In this example, VASP 6.6.1 and r2SCAN were used to calculate the lattice parameter a, Fermi velocity and minimum optical phonon frequency for 6 crystals of space group P4/mmm that contain silver, and the results are collected in the table below.

| crystal | a (Å) | mean Fermi velocity (×10⁵ m/s) | min. optical phonon at Γ (cm⁻¹) |
|---|---|---|---|
| Al3Ag | 2.84 | 11.763 | 77 |
| AgHgO | 3.56 | 5.485 | -38 |
| La2CuAg | 3.72 | 4.237 | 63 |
| CuAgPt2 | 3.87 | 4.719 | 91 |
| TiAl2Ag | 4.09 | 4.837 | 150 |
| SrAgO2 | 4.20 | 8.421 | 99 |

As a general pattern, the minimum optical phonon frequency tends to be higher where the lattice parameter a is larger. Some crystals may not follow it. Exceptions do occur, such as AgHgO compared with Al3Ag. With 3.56 Å against 2.84 Å, AgHgO has the larger lattice parameter a, but its minimum optical phonon frequency (-38 cm⁻¹) is lower than that of Al3Ag (77 cm⁻¹). A quick scan shows that the minimum optical phonon frequency ranges from -38 cm⁻¹ for AgHgO up to 150 cm⁻¹ for TiAl2Ag. In this table, a negative phonon frequency stands for an imaginary frequency. An imaginary frequency tells us that the structure is not stable in this form.